## Calculated mean nearest-neighbour distance and Poisson's ratio for crystals of space group R3m that contain sulfur

This table gathers calculated mean nearest-neighbour distance and Poisson's ratio for 9 crystals of space group R3m that contain sulfur. The calculations were done in UPET with PET-OMat-S.

| crystal | mean nearest-neighbour distance (Å) | Poisson's ratio |
|---|---|---|
| ZnBe3SeS3 | 2.17 | 0.23 |
| MgBe3SeS3 | 2.18 | 0.27 |
| NbCu3Se3S | 2.38 | 0.24 |
| Zn2TeS | 2.44 | 0.30 |
| Zn3Cd2TeS4 | 2.45 | 0.33 |
| Zn3Hg2Se3S2 | 2.48 | 0.32 |
| Hg5Te2S3 | 2.64 | 0.35 |
| CdHgTeS | 2.66 | 0.38 |
| Rb4MoSeS3 | 2.81 | 0.28 |

The mean nearest-neighbour distance spans from 2.17 Å for ZnBe3SeS3 to 2.81 Å for Rb4MoSeS3. Crystals with a larger mean nearest-neighbour distance mostly have a higher Poisson's ratio as well. The tendency does not hold everywhere. Compare Rb4MoSeS3 and Zn3Cd2TeS4: the mean nearest-neighbour distance is 2.81 Å for Rb4MoSeS3 and 2.45 Å for Zn3Cd2TeS4, while the Poisson's ratio is 0.28 for Rb4MoSeS3 and 0.33 for Zn3Cd2TeS4, so the Poisson's ratio of Rb4MoSeS3 is lower.